Volume per atom, maximum zone-centre phonon frequency without LO shift and density across a set of crystals of four elements

Using SevenNet 0.13.0 with SevenNet-0, I calculated the volume per atom, maximum zone-centre phonon frequency without LO shift and density of 10 crystals of four elements, as listed below.

| crystal | structure | volume per atom (Å³) | max. phonon at Γ, no LO shift (cm⁻¹) | density (g/cm³) |
|---|---|---|---|---|
| SrHf2PbO6 | P4mm | 14.37 | 747.5 | 8.6 |
| Ca2VFeO6 | P4/mmm | 11.47 | 703.5 | 4.1 |
| TiV2CN2 | P-6m2 | 9.47 | 594.5 | 5.5 |
| Ce2YScO6 | P3m1 | 14.08 | 444.8 | 6.0 |
| BaHfFe2Si2 | P4mm | 20.09 | 400.0 | 6.7 |
| KBa4P3O | I4/mcm | 30.29 | 382.2 | 4.2 |
| CoNi4Pt3Si8 | Cm | 13.38 | 367.4 | 8.6 |
| Zr3Ni2PdSi3 | P3m1 | 17.76 | 358.7 | 6.0 |
| Y2CuPSe2 | I-4m2 | 29.18 | 272.0 | 4.1 |
| Ge3Pb3Te5S | Pmmm | 30.56 | 124.8 | 6.8 |

Crystals with a larger volume per atom mostly had a lower maximum zone-centre phonon frequency without LO shift. SrHf2PbO6 and TiV2CN2 did not fit this. The volume per atom of SrHf2PbO6 was larger (14.37 Å³ against 9.47 Å³), but its maximum zone-centre phonon frequency without LO shift was higher, 747.5 cm⁻¹ against 594.5 cm⁻¹. Another exception was BaHfFe2Si2. Its volume per atom of 20.09 Å³ was larger than the 13.38 Å³ of CoNi4Pt3Si8, but its maximum zone-centre phonon frequency without LO shift, 400.0 cm⁻¹, was higher than the 367.4 cm⁻¹ of CoNi4Pt3Si8. Averaged over the 4 crystals that contain oxygen, the maximum zone-centre phonon frequency without LO shift was 569.5 cm⁻¹. For the others the mean was 352.9 cm⁻¹.